## Table of minimum optical phonon frequency, minimum direct gap and formation energy for crystals that contain indium

Each row is one of 17 crystals that contain indium. The columns give the minimum optical phonon frequency, minimum direct gap and formation energy. These are calculated values, obtained with r2SCAN in the unnamed code.

| crystal | min. optical phonon at Γ (cm⁻¹) | minimum direct gap (eV) | formation energy (eV/atom) |
|---|---|---|---|
| Sc3GaInN5 (R3m) | 84.9 | 2.124 | -1.30 |
| Ga3In2N5 (I-4m2) | 87.4 | 0.862 | -0.37 |
| Ga2InSb3 (Imm2) | 47.9 | 0.177 | -0.23 |
| In3AsP2 (P-4m2) | 43.6 | 0.676 | -0.38 |
| ScInN2 (P4/mmm) | 158.6 | 1.356 | -1.00 |
| ZnAlInO4 (R3m) | 96.4 | 2.419 | -2.29 |
| InAlN2 (C2/m) | -160.4 | 2.220 | -0.46 |
| Sc2GaIn2N5 (C2/m) | 112.2 | 1.996 | -0.83 |
| Sc8Al2GaInN12 (P-1) | 124.1 | 1.160 | -1.64 |
| InBO3 (R-3c) | 154.8 | 4.035 | -2.29 |
| In7As6P (R3m) | 26.0 | 0.177 | -0.38 |
| ScAl2InN4 (P4/mmm) | -47.8 | 1.464 | -1.00 |
| AlInO3 (R3c) | 151.0 | 3.138 | -2.52 |
| LiInS2 (I-42d) | 88.0 | 2.706 | -1.15 |
| Sc5InN6 (P-3m1) | 92.7 | 1.651 | -1.80 |
| GaInCu2O4 (C2/m) | 97.4 | 1.024 | -1.39 |
| Al3InSb4 (R3m) | 35.0 | 1.199 | -0.25 |

Of the crystals listed, 4 contain oxygen. On average their minimum direct gap is 2.654 eV. The other crystals average 1.367 eV. Sorting by minimum direct gap roughly reverses the order by formation energy. Crystals with a larger minimum direct gap mostly have a lower formation energy. The trend does not hold for InAlN2 and Sc8Al2GaInN12. Minimum direct gap: 2.220 eV for InAlN2, 1.160 eV for Sc8Al2GaInN12. Formation energy: -0.46 eV/atom for InAlN2, -1.64 eV/atom for Sc8Al2GaInN12. So InAlN2 has the larger minimum direct gap, but its formation energy is higher.

Negative entries in the phonon table mark imaginary frequencies. A structure with an imaginary frequency is not stable in the form given here.